# Worked example with films that contain tungsten: density of states near the Fermi level and mean nearest-neighbour distance

In this example, VASP and PBE were used to calculate the density of states near the Fermi level and mean nearest-neighbour distance for 9 films that contain tungsten, and the results are collected in the table below.

```
crystal       crystal structure    film  DOS within 0.2 eV of the Fermi level (states/eV per atom)  mean nearest-neighbour distance (Å)
WSiC2(11-20)                R3m   9.3 Å                                                        0.4                               1.9053
WO2(001)               P4_2/mnm   4.1 Å                                                        0.3                               1.9628
TiWN(11-20)                P3m1   4.5 Å                                                        0.7                               1.9989
WMoSi4(100)                C2/m  15.8 Å                                                        0.3                               2.5765
WMo6(110)                  C2/m   8.7 Å                                                        0.9                               2.6088
NbW2(001)                I4/mmm   4.8 Å                                                        2.0                               2.6809
WMo(010)                   Cmmm   6.7 Å                                                        0.9                               2.6893
TaW(110)              CsCl type  13.8 Å                                                        0.8                               2.7725
AlWBi(100)                 I4mm   3.5 Å                                                        1.3                               2.7891
```

Looking down the column, AlWBi(100) has the largest mean nearest-neighbour distance in the table (2.7891 Å), while WSiC2(11-20) has the smallest (1.9053 Å). As a general pattern, the density of states near the Fermi level tends to be higher where the mean nearest-neighbour distance is larger. Some crystals may not follow it. Looking closely, TaW(110) and NbW2(001) do not fit the pattern. The mean nearest-neighbour distance is 2.7725 Å for TaW(110) and 2.6809 Å for NbW2(001), while the density of states near the Fermi level is 0.8 states/eV per atom for TaW(110) and 2.0 states/eV per atom for NbW2(001), so the density of states near the Fermi level of TaW(110) is lower. Look at NbW2(001) next to WMo(010). Both have about the same mean nearest-neighbour distance (2.6809 Å against 2.6893 Å), but the density of states near the Fermi level is 2.0 states/eV per atom for NbW2(001) and 0.9 states/eV per atom for WMo(010).